The band gap and ionisation energy shown here for 12 films with (100) faces come from SCAN calculations run in VASP. These calculations start from structures that were relaxed with PBEsol beforehand.

| crystal | crystal structure | film | band gap (eV) | ionisation energy (eV) |
|---|---|---|---|---|
| Mg4ZnO5(100) | C2/m | 12.9 Å | 0.5 | 4.4 |
| AlIn4As3P2(100) | C2 | 18.7 Å | 1.2 | 4.6 |
| In3As2P(100) | Imm2 | 8.5 Å | 1.2 | 5.2 |
| BaBiBrO2(100) | I4mm | 4.1 Å | 3.0 | 5.8 |
| RbGeCl3(100) | P2_1/m | 10.9 Å | 4.1 | 6.2 |
| Ga3AsP2(100) | I-4m2 | 5.8 Å | 0.4 | 5.4 |
| LiBiTeSe(100) | Pmn2_1 | 4.5 Å | 1.4 | 5.0 |
| LiAlBr4(100) | Cmmm | 16.8 Å | 1.2 | 6.4 |
| Ga3Sb2As(100) | I-4m2 | 8.5 Å | 0.5 | 4.7 |
| TiO2(100) | C2/m | 11.7 Å | 3.2 | 7.9 |
| SiO2(100) | P4_12_12 | 7.5 Å | 6.3 | 8.5 |
| Bi2SO2(100) | I4/mmm | 7.6 Å | 1.8 | 5.2 |

The band gap and the ionisation energy mostly move together, so a larger band gap usually means a higher ionisation energy. AlIn4As3P2(100) and Ga3AsP2(100) go against the trend. With 1.2 eV against 0.4 eV, AlIn4As3P2(100) has the larger band gap, yet its ionisation energy of 4.6 eV is lower than the 5.4 eV of Ga3AsP2(100).

For the 4 crystals that contain arsenic, the mean ionisation energy comes to 5.0 eV. The remaining crystals average 6.2 eV. Among these, SiO2(100) has the highest ionisation energy (8.5 eV) and Mg4ZnO5(100) has the lowest ionisation energy (4.4 eV).